The table lists the formation energy, density, density of states near the Fermi level and volume per atom of 14 crystals that contain boron, calculated with LDA in VASP 6.6.1.

| crystal | formation energy (eV/atom) | density (g/cm³) | DOS within 0.2 eV of the Fermi level (states/eV per atom) | volume per atom (Å³) |
|---|---|---|---|---|
| FeNiB2 (Amm2) | -0.433 | 7.47 | 0.5 | 7.564 |
| InBSb2 (R3m) | 0.445 | 6.13 | 0.2 | 24.988 |
| In2BAsP2 (P-3m1) | 0.322 | 6.13 | 0.4 | 17.033 |
| Sc2BC2 (I4/mmm) | -0.637 | 3.67 | 0.4 | 11.273 |
| B4Sb2AsN (R3m) | 0.492 | 5.64 | 0.1 | 13.817 |
| Pd2BC2 (I4/mmm) | 0.843 | 8.26 | 0.4 | 9.957 |
| Ag2BC2 (I4/mmm) | 1.242 | 7.07 | 0.3 | 11.774 |
| AlBSbN (P3m1) | -0.049 | 4.74 | 0.2 | 15.206 |
| Al2BAsN2 (I-4m2) | -0.587 | 3.96 | 0.3 | 11.712 |
| AlBSbAs (R3m) | 0.257 | 5.18 | 0.3 | 18.809 |
| InBAs2 (R3m) | 0.263 | 5.73 | 0.1 | 19.956 |
| BAs (rock salt) | 0.833 | 6.04 | 0.4 | 11.781 |
| InBP2 (R3m) | 0.132 | 4.44 | 0.1 | 17.520 |
| AlBPN (P3m1) | -0.506 | 2.70 | 0.1 | 12.733 |

Looking at the formation energy column, the highest value belongs to Ag2BC2 (1.242 eV/atom) and the lowest to Sc2BC2 (-0.637 eV/atom). On the whole, the density is higher where the formation energy is higher.

B4Sb2AsN goes against this tendency. Its formation energy is higher than that of FeNiB2 (0.492 eV/atom against -0.433 eV/atom), yet its density, 5.64 g/cm³, is lower than the 7.47 g/cm³ of FeNiB2. Averaged over the 4 crystals that contain aluminium, the formation energy is -0.221 eV/atom, compared with 0.350 eV/atom for the rest. LDA usually gives volumes slightly smaller than measured, and so densities slightly too high. Whether each of these crystals can be made is not shown by calculations of this kind, and a few of them exist only on paper.